## Data set: crystals that contain aluminium and their bulk modulus, estimated Vickers hardness and transverse speed of sound

This exercise uses calculated data for 14 crystals that contain aluminium. The table gives bulk modulus, estimated Vickers hardness and transverse speed of sound, obtained with PBEsol in VASP 6.6.1.

| crystal | structure | bulk modulus (GPa) | estimated Vickers hardness (GPa) | transverse speed of sound (km/s) |
|---|---|---|---|---|
| Al2BAs3 | P3m1 | 82 | 7.08 | 3.4 |
| AlGa2As2N | P3m1 | 89 | 5.90 | 2.8 |
| Al5GaP2N4 | P31m | 139 | 11.19 | 4.7 |
| Al4Sb2AsP | I-4 | 65 | 5.24 | 3.0 |
| AlIn2P3 | P3m1 | 72 | 5.40 | 3.0 |
| Al4AsPN2 | P-42m | 119 | 7.15 | 3.8 |
| GaAl3N4 | Cm | 199 | 17.52 | 5.4 |
| Al3BAs2P2 | Pm | 89 | 7.76 | 3.9 |
| Al2InSb3 | P3m1 | 50 | 3.90 | 2.3 |
| Al3Ga3SbAs3P2 | Cm | 72 | 6.26 | 3.1 |
| AlB2N3 | Cmc2_1 | 308 | 32.89 | 7.9 |
| Al6SbAs3P2 | P3m1 | 72 | 5.66 | 3.3 |
| Al4PN3 | Pm | 154 | 12.28 | 5.2 |
| AlIn2As2P | Cm | 65 | 4.90 | 2.6 |

- For AlB2N3 the bulk modulus is 308 GPa, the highest value in the table. For Al2InSb3 it is 50 GPa, the lowest value.
- Next we compare the estimated Vickers hardness with the bulk modulus. Crystals with a higher estimated Vickers hardness mostly have a higher bulk modulus as well.
- An exception to the trend: Al2BAs3 has a higher estimated Vickers hardness than AlGa2As2N (7.08 GPa against 5.90 GPa), but a lower bulk modulus (82 GPa against 89 GPa).